The change in volume per atom and substitution energy of lead-doped crystals that contain antimony, as calculated

For 17 lead-doped crystals that contain antimony, the change in volume per atom and substitution energy were calculated with PBEsol, using VASP 6.6.1, and are collected in the following table.

| crystal | crystal structure | defect | change in volume (%) | substitution energy (eV) |
|---|---|---|---|---|
| Bi2SbSe3 | P-3m1 | Pb-doped, cell of 24 atoms | 1.142 | -0.7 |
| Ag3SbS3 | R3c | Pb-doped, cell of 28 atoms | -0.604 | 0.0 |
| In2Au2SnSb | Pmm2 | Pb-doped, cell of 24 atoms | 1.124 | 0.3 |
| Cs3Sb2Cl9 | P321 | Pb-doped, cell of 28 atoms | 0.180 | 0.3 |
| Li3SbS3 | R-3 | Pb-doped, cell of 28 atoms | 0.319 | 0.3 |
| Mg4AlSb | R-3m | Pb-doped, cell of 24 atoms | 1.343 | 0.3 |
| Cu2Sb | P4/nmm | Pb-doped, cell of 24 atoms | 0.779 | 0.5 |
| FeSbO3 | R3c | Pb-doped, cell of 30 atoms | -0.949 | 0.5 |
| PtBiSb | R3 | Pb-doped, cell of 24 atoms | 0.683 | 0.7 |
| MgNi2Sb | Heusler | Pb-doped, cell of 32 atoms | 0.731 | 0.8 |
| AlIn2Sb3 | I-4m2 | Pb-doped, cell of 30 atoms | 2.591 | 0.9 |
| Al2Ga3Sb5 | R3m | Pb-doped, cell of 30 atoms | 2.719 | 1.1 |
| Ga2SbP | P3m1 | Pb-doped, cell of 36 atoms | 2.300 | 1.2 |
| AlGaSbAs | R3m | Pb-doped, cell of 28 atoms | 2.790 | 1.3 |
| AlGa5Sb3As3 | R3 | Pb-doped, cell of 24 atoms | 3.037 | 1.4 |
| AlBSb2 | R3m | Pb-doped, cell of 28 atoms | 1.850 | 1.5 |
| Al4BSbAs4 | Cm | Pb-doped, cell of 30 atoms | 1.946 | 1.7 |

A tendency can be seen for the substitution energy to be higher where the change in volume per atom is larger. Against this tendency, Pb-doped Bi2SbSe3 has a larger change in volume per atom than Pb-doped FeSbO3 (1.142 % against -0.949 %) and still a lower substitution energy (-0.7 eV against 0.5 eV).